## Data set of band gap and formation energy for crystals of two elements

The table below contains 12 crystals of two elements. For each of them it gives the band gap and formation energy, which were calculated with r2SCAN+D3(BJ) using GPAW 26.7.0.

<table>
<tr><th>crystal</th><th>structure</th><th>band gap (eV)</th><th>formation energy (eV/atom)</th></tr>
<tr><td>VS4</td><td>C2/c</td><td>1.04</td><td>−0.716</td></tr>
<tr><td>MoO2</td><td>Fd-3m</td><td>0.00</td><td>−1.651</td></tr>
<tr><td>SnS2</td><td>I-42d</td><td>2.24</td><td>−0.505</td></tr>
<tr><td>GaSe</td><td>R-3m</td><td>1.31</td><td>−0.685</td></tr>
<tr><td>CuSe</td><td>P6_3/mmc</td><td>0.00</td><td>−0.150</td></tr>
<tr><td>AlCl3</td><td>R-3</td><td>6.02</td><td>−1.824</td></tr>
<tr><td>PtBi2</td><td>P31m</td><td>0.00</td><td>−0.223</td></tr>
<tr><td>MoS3</td><td>P4/ncc</td><td>1.14</td><td>−0.549</td></tr>
<tr><td>BiSe</td><td>P-3m1</td><td>0.00</td><td>−0.359</td></tr>
<tr><td>WTe2</td><td>Pmn2_1</td><td>0.00</td><td>−0.135</td></tr>
<tr><td>MoN</td><td>WC type</td><td>0.00</td><td>−0.464</td></tr>
<tr><td>PbO</td><td>Pbcm</td><td>2.45</td><td>−1.259</td></tr>
</table>

- Crystals with a larger band gap mostly have a lower formation energy, though not in every case.
- Not every pair follows the trend. SnS2, whose band gap is larger than that of MoO2 (2.24 eV versus 0.00 eV), has a formation energy of −0.505 eV/atom, which is higher than the −1.651 eV/atom found for MoO2.
- Of all crystals in the table, WTe2 has the highest formation energy (−0.135 eV/atom) and AlCl3 the lowest (−1.824 eV/atom).